Films that contain manganese: calculated density of states near the Fermi level, work function, maximum atomic spin moment and mean nearest-neighbour distance

We report the density of states near the Fermi level, work function, maximum atomic spin moment and mean nearest-neighbour distance of 9 films that contain manganese, calculated at the PBEsol level with the unnamed plane-wave code.

| crystal | crystal structure | film | DOS within 0.2 eV of the Fermi level (states/eV per atom) | work function (eV) | max. spin moment of an atom (μB) | mean nearest-neighbour distance (Å) |
|---|---|---|---|---|---|---|
| Mn4P3Te(100) | – | 10 Å, Te at the surface | 0.8 | 4.50 | 2.58 | 2.312 |
| Li4VMnO4F2(100) | – | 9 Å, Mn at the surface | 0.2 | 4.11 | 2.68 | 1.912 |
| MnCo2Si(110) | – | 8 Å, Co at the surface | 0.7 | 4.90 | 3.25 | 2.349 |
| Mn2Ni5W3(110) | – | 9 Å, Mn at the surface | 1.0 | 4.44 | 3.48 | 2.521 |
| Sr3MnN3(0001) | P6_3/m | 5.2 Å | 0.6 | 2.52 | 0.44 | 2.063 |
| MnCoSb4(110) | P2/m | 5.7 Å | 0.6 | 4.36 | 0.40 | 2.387 |
| MnCoNiPt(110) | Pmm2 | 6.4 Å | 1.1 | 5.03 | 3.57 | 2.463 |
| ZrMn2(10-10) | P6_3/mmc | 12.6 Å | 1.3 | 3.62 | 2.96 | 2.542 |
| MgMnGe(100) | P4/nmm | 5.7 Å | 0.7 | 4.12 | 2.69 | 2.525 |

The mean nearest-neighbour distance ranges from 1.912 Å for Li4VMnO4F2(100) to 2.542 Å for ZrMn2(10-10). As a general tendency, the density of states near the Fermi level is higher in crystals whose mean nearest-neighbour distance is larger. MnCoSb4(110) and Mn4P3Te(100) go against this trend: MnCoSb4(110) has the larger mean nearest-neighbour distance of the two (2.387 Å against 2.312 Å), yet its density of states near the Fermi level is lower (0.6 states/eV per atom against 0.8 states/eV per atom). For ZrMn2(10-10) and MgMnGe(100), the mean nearest-neighbour distance is almost the same (2.542 Å and 2.525 Å), while the density of states near the Fermi level differs markedly (1.3 states/eV per atom and 0.7 states/eV per atom).